The table below gives the mean nearest-neighbour distance and formation energy of 11 crystals that contain tantalum, calculated with PBEsol in CP2K.

\begin{tabular}{lrr}
\hline
crystal & mean nearest-neighbour distance (Å) & formation energy (eV/atom) \\
\hline
Ba3SrTaNbO9 (P3m1) & 2.173 & -3.06 \\
TaNbO5 (Pmc2\_1) & 1.851 & -2.72 \\
TaVO5 (P-1) & 1.797 & -2.61 \\
TaNO (C2/m) & 1.936 & -2.11 \\
TaN (NiAs type) & 2.218 & -1.26 \\
Ta3NbP4 (C2) & 2.517 & -1.05 \\
TaNbS5 (P2/m) & 2.299 & -0.68 \\
Ta2Al3Pt (P6\_3/mmc) & 2.620 & -0.61 \\
TaNbSe5 (Pm) & 2.499 & -0.34 \\
Ta2Se5 (Cmmm) & 2.499 & -0.33 \\
Ta2Al9W (Fmmm) & 2.700 & -0.23 \\
\hline
\end{tabular}

The mean nearest-neighbour distance ranges from 1.797 Å for TaVO5 to 2.700 Å for Ta2Al9W. As a rule, the formation energy is higher where the mean nearest-neighbour distance is larger, though the trend is not strict.

The trend does not hold for Ba3SrTaNbO9 and TaVO5. Although Ba3SrTaNbO9 has a larger mean nearest-neighbour distance (2.173 Å versus 1.797 Å), its formation energy is lower, at −3.06 eV/atom compared with −2.61 eV/atom. The same kind of exception appears for Ta2Al3Pt and Ta2Se5. Of the two, Ta2Al3Pt has the larger mean nearest-neighbour distance, 2.620 Å against 2.499 Å, but its formation energy is lower: −0.61 eV/atom against −0.33 eV/atom for Ta2Se5.